Computed values for point defects in crystals that contain indium: distance to the site's neighbours and substitution energy

For 10 point defects in crystals that contain indium, we collect here the distance to the site's neighbours and substitution energy as calculated with PET-OMAD-S using UPET.

| crystal | crystal structure | defect | mean distance to neighbours (Å) | substitution energy (eV) |
|---|---|---|---|---|
| AlIn3N4 | Pm | Zn-doped, cell of 32 atoms | 2.08 | 3.4 |
| In8As5N3 | I-4m2 | Si-doped, cell of 32 atoms | 2.56 | 1.3 |
| Al2In3SbAs4 | Cm | Ge-doped, cell of 30 atoms | 2.49 | 0.7 |
| In2SbP | R3m | Cd-doped, cell of 28 atoms | 2.68 | 0.5 |
| Zr6In2Co | P-62m | Hf-doped, cell of 27 atoms | 3.17 | 0.1 |
| In2Pt | antifluorite | Ga-doped, cell of 24 atoms | 2.66 | 0.0 |
| AlIn4Sb2P3 | R3m | Te-doped, cell of 30 atoms | 2.78 | -0.4 |
| Ga2In5As5P2 | R3m | S-doped, cell of 42 atoms | 2.59 | -0.5 |
| AlInSbP | R3m | Te-doped, cell of 28 atoms | 2.78 | -0.5 |
| InAs | rock salt | S-doped, cell of 32 atoms | 2.81 | -1.1 |

The distance to the site's neighbours spans from 2.08 Å for Zn-doped AlIn3N4 up to 3.17 Å for Hf-doped Zr6In2Co. The substitution energy and the distance to the site's neighbours tend to run counter to each other, with a higher substitution energy generally accompanied by a smaller distance to the site's neighbours. Still, there are departures from the trend, such as Hf-doped Zr6In2Co and S-doped Ga2In5As5P2. Here Hf-doped Zr6In2Co has the higher substitution energy, at 0.1 eV against -0.5 eV, while its distance to the site's neighbours is larger, at 3.17 Å against 2.59 Å. Each defect is treated as neutral, and its energy is for atoms exchanged with the pure elements.